The table lists the densities of states near the Fermi level of 11 crystals that contain nickel, calculated with PBE in SIESTA 5.4.2. Structures were not relaxed with the method used here but earlier, with PBEsol. One column is not a calculated result: the mean atomic mass, which is fixed by the formula.

| crystal | structure | mean atomic mass (u) | DOS within 0.2 eV of the Fermi level (states/eV per atom) |
|---|---|---|---|
| Fe2Co3Ni | Pmm2 | 58 | 0.99 |
| CoNi2Si6 | I4/mmm | 38 | 0.16 |
| TaNbAl4Ni2 | Cm | 62 | 0.76 |
| TaCoNiSi2 | I-4m2 | 71 | 0.64 |
| Ta2NiPtSi4 | Pm | 91 | 0.50 |
| NiS | NiAs type | 45 | 0.63 |
| NiCu3 | I4/mmm | 62 | 0.45 |
| Al4CoNi2Cu | Pmmm | 43 | 0.46 |
| Mn2FeNi5 | Pmmm | 57 | 0.99 |
| Fe2Ni5 | C2/m | 58 | 1.04 |
| LuNi2Si2 | I4/mmm | 70 | 0.59 |

At the top of the range of density of states near the Fermi level is Fe2Ni5 with 1.04 states/eV per atom. At the bottom is CoNi2Si6 with 0.16 states/eV per atom. For these crystals, the density of states near the Fermi level does not follow the mean atomic mass in any clear way.